## Sheets that contain bromine: band gap and mean nearest-neighbour distance

The table below holds the band gap and mean nearest-neighbour distance for 6 sheets that contain bromine. All values are computed with PBE+D3 in SIESTA.

| crystal | form | band gap (eV) | mean nearest-neighbour distance (Å) |
|---|---|---|---|
| CdIBr | 2 layers | 2.3 | 2.903 |
| InBiBr6 | single layer | 2.7 | 2.765 |
| InBr3 | single layer | 2.8 | 2.736 |
| BiBr3 | single layer | 3.0 | 2.917 |
| MgCdBr4 | single layer | 3.6 | 2.732 |
| MgBr2 | 2 layers | 4.9 | 2.701 |

- I find the largest band gap for MgBr2 (4.9 eV) and the smallest band gap for CdIBr (2.3 eV).
- On the whole, a larger mean nearest-neighbour distance goes with a smaller band gap in this table.
- BiBr3 has a larger mean nearest-neighbour distance than InBiBr6 (2.917 Å against 2.765 Å), yet its band gap is larger (3.0 eV against 2.7 eV).